## Density, mean nearest-neighbour distance and formation energy of crystals of space group I-4m2 that contain oxygen

The 8 crystals of space group I-4m2 that contain oxygen in the table below were treated with PBEsol in ABINIT, and their calculated density, mean nearest-neighbour distance and formation energy are listed. The column for mean atomic mass requires no calculation, since it is fixed by the formula of each crystal.

```
crystal    mean atomic mass (u)  density (g/cm³)  mean nearest-neighbour distance (Å)  formation energy (eV/atom)
ScNbSi2O8                 26.84             4.32                                1.699                       −2.98
ZrTiO4                    33.85             4.41                                1.980                       −3.29
HfTiSi2O8                 34.21             5.58                                1.695                       −3.08
ZrHfSi2O8                 37.82             5.83                                1.709                       −3.26
NbVBi2O8                  57.48             6.39                                1.880                       −2.04
HfGeO4                    52.52             7.14                                1.927                       −2.57
NaLiLu2O4                 55.48             7.59                                2.222                       −2.91
NaLu2CuO4                 62.56             8.33                                2.214                       −2.51
```

- At −2.04 eV/atom, the formation energy of NbVBi2O8 is the highest in the set. The lowest value, −3.29 eV/atom, belongs to ZrTiO4.
- The mean atomic mass and the formation energy broadly increase together across the table.
- The comparison of ZrHfSi2O8 with ScNbSi2O8 runs counter to this trend. Although ZrHfSi2O8 has the higher mean atomic mass of the two (37.82 u against 26.84 u), its formation energy is lower (−3.26 eV/atom against −2.98 eV/atom).